Table of band gaps: crystals that contain iodine

The following table gives band gaps for 7 crystals that contain iodine. These are calculated values, obtained with VASP at the AM05 level. Structural relaxation was carried out separately, with PBE, prior to these calculations. The mean atomic mass is not a calculated result: it follows directly from the chemical formula.

```
crystal      structure  mean atomic mass (u)  band gap (eV)
CsPbI3          P4/mbm                   144           1.57
CsSnI3          P4/mbm                   126           0.63
Cs2SnPbI6         P4/m                   135           1.04
Cs4SnPb3I12       I4/m                   140           1.28
Cs4Sn3PbI12       I4/m                   131           0.84
Rb2CdSnI6         P4/m                   116           0.94
Bi3Sb4I3          C2/m                   149           0.00
```

At the top of the range for band gap is CsPbI3, with 1.57 eV. At the bottom is Bi3Sb4I3, with 0.00 eV. Comparing mean atomic mass with band gap across the table shows no obvious pattern. The 4 crystals that contain lead have a mean band gap of 1.18 eV, against 0.52 eV for the remainder.